Crystals that contain cobalt: formation energy, density of states near the Fermi level, net spin moment per atom and degree of spin polarisation near the Fermi level

The following table brings together 13 crystals that contain cobalt, with formation energy, density of states near the Fermi level, net spin moment per atom and degree of spin polarisation near the Fermi level for each, as calculated with PBEsol in the program VASP.

```json
[
  {"crystal": "CdCoAs", "structure": "P4/nmm", "formation energy (eV/atom)": -0.088, "DOS within 0.2 eV of the Fermi level (states/eV per atom)": 0.547, "net moment per atom (μB)": 0.229, "degree of spin polarisation (%)": 6.46},
  {"crystal": "AlCoAg", "structure": "R3m", "formation energy (eV/atom)": 0.035, "DOS within 0.2 eV of the Fermi level (states/eV per atom)": 0.736, "net moment per atom (μB)": 0.310, "degree of spin polarisation (%)": 40.11},
  {"crystal": "Co3Ag3Sn2", "structure": "P4mm", "formation energy (eV/atom)": 0.110, "DOS within 0.2 eV of the Fermi level (states/eV per atom)": 1.168, "net moment per atom (μB)": 0.457, "degree of spin polarisation (%)": 63.18},
  {"crystal": "Co2AgSn", "structure": "F-43m", "formation energy (eV/atom)": 0.309, "DOS within 0.2 eV of the Fermi level (states/eV per atom)": 1.404, "net moment per atom (μB)": 0.669, "degree of spin polarisation (%)": 71.89},
  {"crystal": "MnCoAg2O4", "structure": "I-4m2", "formation energy (eV/atom)": -0.624, "DOS within 0.2 eV of the Fermi level (states/eV per atom)": 0.723, "net moment per atom (μB)": 0.717, "degree of spin polarisation (%)": 38.31},
  {"crystal": "Co2NiAg", "structure": "P4/mmm", "formation energy (eV/atom)": 0.334, "DOS within 0.2 eV of the Fermi level (states/eV per atom)": 1.389, "net moment per atom (μB)": 0.996, "degree of spin polarisation (%)": 78.58},
  {"crystal": "Co5Ni2Pt3", "structure": "P3m1", "formation energy (eV/atom)": 0.074, "DOS within 0.2 eV of the Fermi level (states/eV per atom)": 0.946, "net moment per atom (μB)": 1.064, "degree of spin polarisation (%)": 53.15},
  {"crystal": "MnCoNiPt", "structure": "Pmmm", "formation energy (eV/atom)": -0.132, "DOS within 0.2 eV of the Fermi level (states/eV per atom)": 1.129, "net moment per atom (μB)": 1.087, "degree of spin polarisation (%)": 32.68},
  {"crystal": "Co2Ag", "structure": "I4/mcm", "formation energy (eV/atom)": 0.793, "DOS within 0.2 eV of the Fermi level (states/eV per atom)": 0.955, "net moment per atom (μB)": 1.148, "degree of spin polarisation (%)": 66.57},
  {"crystal": "Co4N", "structure": "Pm-3m", "formation energy (eV/atom)": 0.009, "DOS within 0.2 eV of the Fermi level (states/eV per atom)": 1.329, "net moment per atom (μB)": 1.235, "degree of spin polarisation (%)": 79.11},
  {"crystal": "FeCoPt", "structure": "C2/m", "formation energy (eV/atom)": -0.040, "DOS within 0.2 eV of the Fermi level (states/eV per atom)": 0.954, "net moment per atom (μB)": 1.580, "degree of spin polarisation (%)": 62.23},
  {"crystal": "Fe3CoAu2", "structure": "P3m1", "formation energy (eV/atom)": 0.250, "DOS within 0.2 eV of the Fermi level (states/eV per atom)": 1.264, "net moment per atom (μB)": 1.607, "degree of spin polarisation (%)": 71.18},
  {"crystal": "Fe2Co5Ni", "structure": "P4/mmm", "formation energy (eV/atom)": 0.033, "DOS within 0.2 eV of the Fermi level (states/eV per atom)": 1.112, "net moment per atom (μB)": 1.670, "degree of spin polarisation (%)": 61.44}
]
```

At one end of the range stands Co2AgSn, whose density of states near the Fermi level of 1.404 states/eV per atom is the highest here. At the other end is CdCoAs, with 0.547 states/eV per atom. In most cases, the crystals with the higher degree of spin polarisation near the Fermi level are also the ones with the higher density of states near the Fermi level. Not every crystal follows suit. Although Co5Ni2Pt3 exceeds MnCoNiPt in degree of spin polarisation near the Fermi level, with 53.15 % against 32.68 %, its density of states near the Fermi level of 0.946 states/eV per atom is lower than that of MnCoNiPt, which is 1.129 states/eV per atom.